Properties of crystals that contain fluorine: volume per atom, effective electron mass and minimum direct gap

In the following table, 8 crystals that contain fluorine are compared by their volume per atom, effective electron mass and minimum direct gap, as calculated with TPSS in VASP.

```
crystal         structure  volume per atom (Å³)  electron mass (mₑ)  minimum direct gap (eV)
CuAsF4               R-3m                  12.2               1.126                      0.8
CuPF4                R-3m                  12.2               1.223                      0.7
CuSbF4               R-3m                  13.6               1.056                      1.1
CuBiF4               R-3m                  14.3               0.886                      0.8
SrZnNF             P4/nmm                  14.4               0.282                      1.3
SrZnPF             P4/nmm                  18.3               0.251                      1.0
BaSrF4             P4/mmm                  18.5               0.553                      7.1
KPbF3    cubic perovskite                  22.5               0.764                      3.2
```

In terms of volume per atom, SrZnPF (18.3 Å³) and BaSrF4 (18.5 Å³) are almost indistinguishable. Their minimum direct gap, however, is 1.0 eV and 7.1 eV respectively. As a rule, though with some exceptions, the minimum direct gap is larger for crystals whose volume per atom is larger. Compared with CuSbF4, CuBiF4 has a larger volume per atom (14.3 Å³ versus 13.6 Å³) but a smaller minimum direct gap (0.8 eV versus 1.1 eV), contrary to the general pattern. Separating the 4 crystals that contain copper from the rest gives mean volume per atom values of 13.1 Å³ and 18.4 Å³ respectively.